Table: band gap and effective electron mass for crystals of space group C2/m that contain oxygen

The table lists band gap and effective electron mass for 14 crystals of space group C2/m that contain oxygen, calculated with PBE in SIESTA. The crystal structures come from an earlier relaxation with PBEsol. The mean atomic mass is not a calculated result. It follows from the formula.

| crystal | mean atomic mass (u) | band gap (eV) | electron mass (mₑ) |
|---|---|---|---|
| SiGe3O8 | 31.16 | 2.0 | 0.283 |
| Mg4ZnO5 | 24.26 | 3.6 | 0.317 |
| LaTaPb2O6 | 83.03 | 1.9 | 0.359 |
| MgSiO3 | 20.08 | 4.5 | 0.426 |
| ScGaO3 | 32.54 | 3.5 | 0.450 |
| Li2AlGaO4 | 21.82 | 4.8 | 0.465 |
| Si3GeO8 | 23.74 | 3.7 | 0.478 |
| MgAl4SnO8 | 27.07 | 0.5 | 0.622 |
| Hf3SiO8 | 57.63 | 2.7 | 0.684 |
| Al4CdSnO8 | 33.36 | 0.6 | 0.793 |
| La4SeSO4 | 73.07 | 2.7 | 0.894 |
| LiLa4GaO8 | 54.31 | 2.8 | 0.929 |
| NbAlO4 | 30.65 | 3.5 | 1.276 |
| YScSi2O7 | 27.46 | 4.6 | 2.071 |

At the top in effective electron mass stands YScSi2O7 with 2.071 mₑ, at the bottom SiGe3O8 with 0.283 mₑ. In this set, effective electron masses do not follow mean atomic masses in any clear way. The effective electron mass of SiGe3O8, 0.283 mₑ, differs clearly from that of NbAlO4, 1.276 mₑ, although their mean atomic masses are close (31.16 u and 30.65 u).